For each of 9 films that contain oxygen, we calculated the surface energy and mean nearest-neighbour distance with PET-MAD-S 1.6, using UPET, and the results are collected in the table below.

| crystal | crystal structure | film | surface energy (J/m²) | mean nearest-neighbour distance (Å) |
|---|---|---|---|---|
| V2O5(010) | Pmmn | 11.6 Å | 0.723 | 1.6863 |
| TaVO5(100) | Pmn2_1 | 7.5 Å | 0.452 | 1.7466 |
| Ga2O3(100) | C2/m | 11.9 Å | 0.655 | 1.8619 |
| AlAgO2(11-20) | R-3m | 5.8 Å | 1.288 | 1.8654 |
| NbCoO4(100) | C2/m | 5.8 Å | 1.006 | 1.8899 |
| SrWO4(001) | I4_1/a | 5.9 Å | 0.528 | 1.8999 |
| ZnSnO3(100) | C2/m | 12.6 Å | 0.746 | 1.9552 |
| HfO2(100) | Pca2_1 | 7.9 Å | 1.486 | 1.9955 |
| Sr2PdO3(100) | Immm | 5.4 Å | 1.660 | 2.1184 |

The surface energy follows the mean nearest-neighbour distance fairly well here. In most pairs of crystals, the one with the larger mean nearest-neighbour distance also has the higher surface energy. Look at SrWO4(001) and V2O5(010) to see that the rule is not strict: SrWO4(001) has a larger mean nearest-neighbour distance (1.8999 Å against 1.6863 Å), but a lower surface energy (0.528 J/m² against 0.723 J/m²). Comparing ZnSnO3(100) with AlAgO2(11-20) gives another counterexample. The mean nearest-neighbour distance of ZnSnO3(100), at 1.9552 Å, is larger than the 1.8654 Å of AlAgO2(11-20), whereas its surface energy, at 0.746 J/m², is lower than the 1.288 J/m² found for AlAgO2(11-20). Ga2O3(100) and AlAgO2(11-20) have nearly the same mean nearest-neighbour distance, 1.8619 Å and 1.8654 Å, but clearly different values of surface energy: 0.655 J/m² and 1.288 J/m². At one end of the range is Sr2PdO3(100), whose mean nearest-neighbour distance is largest in the table at 2.1184 Å, and at the other end is V2O5(010), whose mean nearest-neighbour distance is smallest, at 1.6863 Å.